We calculated the volume per atom, net spin moment per atom outside the frozen 4f shells and formation energy of 8 crystals of space group Immm that contain iron with PBE. The runs were done in VASP. The table below collects the results. The mean atomic mass follows from the composition. It is not an output of the calculations.

<table>
<tr><th>crystal</th><th>volume per atom (Å³)</th><th>net moment per atom, without frozen 4f (μB)</th><th>formation energy (eV/atom)</th><th>mean atomic mass (u)</th></tr>
<tr><td>DyFe10Si2</td><td>12.59</td><td>1.548</td><td>-0.25</td><td>59.78</td></tr>
<tr><td>DyCr4Ga6Fe2</td><td>14.66</td><td>0.371</td><td>-0.13</td><td>69.27</td></tr>
<tr><td>TmFe2Co4Sn6</td><td>16.87</td><td>0.000</td><td>-0.11</td><td>94.51</td></tr>
<tr><td>Ho3Ga2Fe4Si2</td><td>16.95</td><td>0.671</td><td>-0.42</td><td>83.07</td></tr>
<tr><td>Sm3Fe4Si4</td><td>17.09</td><td>0.000</td><td>-0.48</td><td>71.53</td></tr>
<tr><td>Ho2TmAl8Fe3</td><td>17.57</td><td>0.364</td><td>-0.38</td><td>63.01</td></tr>
<tr><td>HoMn2Cd6Fe4</td><td>17.69</td><td>0.000</td><td>0.17</td><td>90.20</td></tr>
<tr><td>PrErFe2Ge4</td><td>18.31</td><td>0.165</td><td>-0.51</td><td>88.80</td></tr>
</table>

For the 3 crystals that contain silicon, the net spin moment per atom outside the frozen 4f shells averages 0.740 μB. For the others, it averages 0.180 μB. In most cases, the crystals with a larger net spin moment per atom outside the frozen 4f shells have a lower mean atomic mass.

An exception appears for Ho3Ga2Fe4Si2 and Ho2TmAl8Fe3. Their net spin moments per atom outside the frozen 4f shells are 0.671 μB and 0.364 μB, so the net spin moment per atom outside the frozen 4f shells of Ho3Ga2Fe4Si2 is larger. Their mean atomic masses are 83.07 u and 63.01 u, so the mean atomic mass of Ho3Ga2Fe4Si2 is higher. The comparison of PrErFe2Ge4 with Sm3Fe4Si4 gives another counterexample. For PrErFe2Ge4, the net spin moment per atom outside the frozen 4f shells is 0.165 μB, and for Sm3Fe4Si4, it is 0.000 μB. Despite the larger net spin moment per atom outside the frozen 4f shells, PrErFe2Ge4 has a mean atomic mass of 88.80 u, which is higher than the 71.53 u of Sm3Fe4Si4.